This table gives calculated values of the distance to the site's neighbours and change in volume per atom for 13 fluorine-doped crystals that contain nitrogen. All calculations were carried out with SevenNet-l3i5 in SevenNet.

| crystal | crystal structure | defect | mean distance to neighbours (Å) | change in volume (%) |
|---|---|---|---|---|
| Ge2N2O | Cmc2_1 | F-doped, cell of 30 atoms | 2.0063 | 3.07 |
| Zr4C3N | Pm-3m | F-doped, cell of 32 atoms | 2.4719 | 0.21 |
| ZrHfN2 | P4/mmm | F-doped, +1% biaxial strain in the (001) plane, cell of 32 atoms | 2.3317 | 0.16 |
| Hf2SN2 | P6_3/mmc | F-doped, cell of 30 atoms | 2.9951 | 0.04 |
| Hf3N4 | I-43d | F-doped, cell of 28 atoms | 2.5144 | 0.27 |
| Mg3BN3 | P6_3/mmc | F-doped, cell of 42 atoms | 2.0552 | 1.25 |
| Zr4Hf3N7 | C2/m | F-doped, cell of 28 atoms | 2.3423 | -0.03 |
| Si2N2O | Cmc2_1 | F-doped, cell of 30 atoms | 1.8405 | 0.95 |
| Ti4C3N | Pm-3m | F-doped, cell of 32 atoms | 2.2916 | 0.44 |
| Ti8N5 | P-4m2 | F-doped, cell of 26 atoms | 2.2119 | 0.36 |
| GeN2 | Pa-3 | F-doped, cell of 24 atoms | 2.0739 | 1.20 |
| SiGeN2O | Cc | F-doped, cell of 30 atoms | 2.0827 | 2.82 |
| Zr3CN | R3c | F-doped, cell of 30 atoms | 2.4126 | -0.12 |

F-doped Ge2N2O has the largest change in volume per atom in the table, at 3.07 %, whereas the smallest change in volume per atom belongs to F-doped Zr3CN, at -0.12 %. The distance to the site's neighbours and the change in volume per atom broadly move in opposite directions. A crystal with a larger distance to the site's neighbours will usually have a smaller change in volume per atom, though not always. Compare F-doped Hf3N4 with F-doped Zr4Hf3N7: F-doped Hf3N4 has the larger distance to the site's neighbours (2.5144 Å against 2.3423 Å) but the larger change in volume per atom (0.27 % against -0.03 %). Comparing F-doped SiGeN2O with F-doped Si2N2O gives another counter-example: the distance to the site's neighbours of F-doped SiGeN2O is 2.0827 Å and that of F-doped Si2N2O is 1.8405 Å, so F-doped SiGeN2O has the larger distance to the site's neighbours, but its change in volume per atom is larger, at 2.82 % against 0.95 %. Compare F-doped Mg3BN3 and F-doped SiGeN2O. Their distances to the site's neighbours are close, 2.0552 Å and 2.0827 Å, yet their changes in volume per atom are not: 1.25 % for F-doped Mg3BN3 against 2.82 % for F-doped SiGeN2O. For the 3 crystals that contain germanium, the mean change in volume per atom comes to 2.36 %. For all other crystals it is 0.35 %.